## Mean nearest-neighbour distance and formation energy of crystals of space group I4mm that contain oxygen

Using MACE 0.3.16 with MACE-MPA-0, we obtained the mean nearest-neighbour distance and formation energy of 9 crystals of space group I4mm that contain oxygen, listed below.

```
crystal           mean nearest-neighbour distance (Å)  formation energy (eV/atom)
SrCaTi2O6                                      2.0267                       −3.27
RbYTiO4                                        2.1672                       −2.95
Sr2ZrTi2SnPb2O12                               2.1049                       −2.67
SrCaRuO4                                       2.0954                       −2.21
TaSbO5                                         1.9135                       −2.08
HfSnPb3O7                                      2.1814                       −1.94
Ca4SbAsO                                       2.6245                       −1.72
K3NaBr2O                                       2.6375                       −1.54
CdSnO2                                         2.2011                       −1.29
```

K3NaBr2O shows the largest mean nearest-neighbour distance in the table, at 2.6375 Å, while TaSbO5 shows the smallest, at 1.9135 Å. The mean nearest-neighbour distance and the formation energy broadly rise together: where the mean nearest-neighbour distance is larger, the formation energy is mostly higher. The trend does not hold for RbYTiO4 and TaSbO5. Although RbYTiO4 has the larger mean nearest-neighbour distance (2.1672 Å versus 1.9135 Å), its formation energy of −2.95 eV/atom is lower than the −2.08 eV/atom of TaSbO5. RbYTiO4 and HfSnPb3O7 are close in mean nearest-neighbour distance (2.1672 Å, 2.1814 Å) yet far apart in formation energy (−2.95 eV/atom, −1.94 eV/atom).